# Distance to the site's neighbours and change in volume per atom across point defects in crystals that contain silver

The table below lists 13 point defects in crystals that contain silver with their distance to the site's neighbours and change in volume per atom, all calculated with r2SCAN in VASP.

```
crystal	crystal structure	defect	mean distance to neighbours (Å)	change in volume (%)
Ba2AgSb	Heusler	Cd-doped, cell of 32 atoms	3.682	0.619
TlAgTe	Pnma	25% Cd	3.554	-1.057
GaAgTe2	I-42d	Pb-doped, cell of 32 atoms	3.096	3.749
Ag3Sb	Pmm2	4.17% Zn	3.002	-0.119
Ag	P6_3/mmc	6.25% Pt	2.887	-0.972
Al4Ag3	R3m	Ga-doped, cell of 28 atoms	2.856	0.156
LiAg3	P6_3/mmc	16.7% Cu	2.834	-0.956
Al3Ag	Cmmm	Pd-doped, cell of 32 atoms	2.797	-1.011
Ta2Al5Ag	P4/mmm	Cu-doped, cell of 32 atoms	2.784	-1.228
Cu3Ag	C2/m	8.33% Pd	2.667	1.940
KAgO2	Cmcm	12.5% Sr	2.564	-1.085
Ag2F	CdI2 type	25% Na	2.130	2.576
Ag2CO3	P2_1/m	Zn-doped, cell of 36 atoms	2.022	0.034
```

If we compare the change in volume per atom with the distance to the site's neighbours, no consistent pattern appears for these crystals.